Crystals that contain titanium with their computed volume per atom and density

For 8 crystals that contain titanium, the table gives the volume per atom and density. These are calculated values, obtained with LDA in the unnamed plane-wave code. Unlike the other columns, the mean atomic mass comes from the formula alone and needs no calculation.

```
crystal  structure  volume per atom (Å³)  mean atomic mass (u)  density (g/cm³)
TiGe2         Fddd                  15.1                  64.4              7.1
Ti5Si          R32                  15.2                  44.6              4.9
TiSi          Pnma                  14.1                  38.0              4.5
TiSi2         Immm                  13.5                  34.7              4.3
TiH2        I4/mmm                   6.8                  16.6              4.1
TiO2      I4_1/amd                  11.0                  26.6              4.0
Ti3Al5        Pmmm                  15.2                  34.8              3.8
TiS2     CdI2 type                  17.3                  37.3              3.6
```

At 17.3 Å³, TiS2 tops the table in volume per atom, while TiH2 sits at the bottom with 6.8 Å³. There is a general tendency for a higher mean atomic mass to go with a larger volume per atom. Do not expect it to hold for every pair. The trend does not hold for TiGe2 compared with TiS2. Although TiGe2 has the higher mean atomic mass, 64.4 u against 37.3 u, its volume per atom of 15.1 Å³ is smaller than the 17.3 Å³ of TiS2.